The work function and density of states near the Fermi level shown below were not measured but calculated, with PW91 in GPAW 26.7.0, for 7 films with (111) faces. It is important to know that the atomic positions and cell shapes came from an earlier relaxation with PBEsol.

```
crystal	crystal structure	film	work function (eV)	DOS within 0.2 eV of the Fermi level (states/eV per atom)
Co(111)	fcc	10.0 Å	5.1	1.1
LaB6(111)	Pm-3m	9.5 Å	4.1	0.1
YSn3(111)	Cu3Au type	8.1 Å	4.0	0.5
Ga3Au2Sb(111)	–	14 Å, Sb at the surface	4.3	0.4
CoSi2(111)	fluorite	15.3 Å	5.1	0.5
Fe(111)	fcc	3.9 Å	3.9	1.7
Cu3Au(111)	–	11 Å, Cu at the surface	4.9	0.4
```

Sorting the table by density of states near the Fermi level leaves the values of work function in no recognisable order, so the two appear unrelated in this set.